The table lists the Fermi velocity and density of states near the Fermi level of 6 crystals that contain tantalum, calculated with rev-vdW-DF2 in VASP 6.6.1. The crystal structures had been relaxed beforehand with a different method, r2SCAN. The mean atomic mass follows from the chemical formula alone.

| crystal | structure | mean Fermi velocity (×10⁵ m/s) | mean atomic mass (u) | DOS within 0.2 eV of the Fermi level (states/eV per atom) |
|---|---|---|---|---|
| TaAg3 | Cu3Au type | 2.2 | 126.14 | 1.8 |
| TiTaRu2 | P4/mmm | 2.9 | 107.74 | 0.9 |
| TaWC2 | P4/mmm | 8.4 | 97.20 | 0.4 |
| TaC | rock salt | 9.6 | 96.48 | 0.3 |
| TiTaCN | R3m | 6.5 | 63.71 | 0.3 |
| TaSiC2 | R3m | 3.6 | 58.26 | 0.4 |

The density of states near the Fermi level tends to fall as the Fermi velocity rises across the table. TaWC2 has a higher Fermi velocity than TiTaCN, 8.4 ×10⁵ m/s against 6.5 ×10⁵ m/s. Its density of states near the Fermi level is nevertheless higher, 0.4 states/eV per atom against 0.3 states/eV per atom.